**Calculated shear modulus and phonon-limited electron mobility at 300 K of crystals of space group R3m**

Using Quantum ESPRESSO 7.5 at the PBEsol level, we obtain the shear modulus and phonon-limited electron mobility at 300 K of 7 crystals of space group R3m, listed in the table. Mobilities combine HSE06 bands (VASP) with GGA electron–phonon couplings (Quantum ESPRESSO).

| crystal | shear modulus (GPa) | electron mobility at 300 K (cm²/(V s)) |
|---|---|---|
| ScAl2InN4 | 141.6 | 150 |
| YScIn2N4 | 107.2 | 197 |
| AlInO3 | 88.5 | 315 |
| AlBAsN | 104.1 | 392 |
| Zn2TeS | 27.5 | 491 |
| ScInN2 | 45.9 | 762 |
| GaInN2 | 70.0 | 2591 |

- The shear modulus is highest for ScAl2InN4, at 141.6 GPa, and lowest for Zn2TeS, at 27.5 GPa.
- In most cases a higher shear modulus comes with a lower phonon-limited electron mobility at 300 K.
- A case that does not fit is the comparison of GaInN2 (shear modulus 70.0 GPa, phonon-limited electron mobility at 300 K 2591 cm²/(V s)) with Zn2TeS (shear modulus 27.5 GPa, phonon-limited electron mobility at 300 K 491 cm²/(V s)), where the higher shear modulus is accompanied by a higher phonon-limited electron mobility at 300 K.
- The mean shear modulus is 111.4 GPa among the 3 crystals that contain aluminium and 62.6 GPa among the others.